# Table of band gaps for crystals that contain cadmium

The table lists the band gaps of 11 crystals that contain cadmium, calculated with HSE03 in VASP. All structures had been relaxed with r2SCAN prior to the calculations reported here. The mean atomic mass is given by the composition alone and requires no calculation of the crystal.

| crystal | band gap (eV) | mean atomic mass (u) |
|---|---|---|
| MgAl2In2CdS8 (Imm2) | 2.59 | 48 |
| Cs4CdNi3F12 (R-3m) | 5.45 | 52 |
| ZnCdO2 (Pmn2_1) | 1.37 | 52 |
| ZnCd3Se2S2 (Cm) | 1.75 | 78 |
| Zn3CdHgSe5 (Imm2) | 1.28 | 90 |
| Cd4Hg2Se5S (Cm) | 0.78 | 106 |
| ZnCdTe2 (R3m) | 1.37 | 108 |
| Cd5Te4Se (I-4m2) | 1.20 | 115 |
| CdTe (zinc blende) | 1.28 | 120 |
| BaCd2Sb2 (P-3m1) | 0.38 | 121 |
| CdPbTe2 (R3m) | 1.32 | 144 |

A larger band gap tends to go with a lower mean atomic mass, although not in every case. Take CdPbTe2 and Cd4Hg2Se5S. The band gap of CdPbTe2 is larger, 1.32 eV against 0.78 eV, but its mean atomic mass, 144 u, is higher than that of Cd4Hg2Se5S, 106 u.

Whether all of these crystals can be prepared is not shown by such calculations, and several exist only in theory.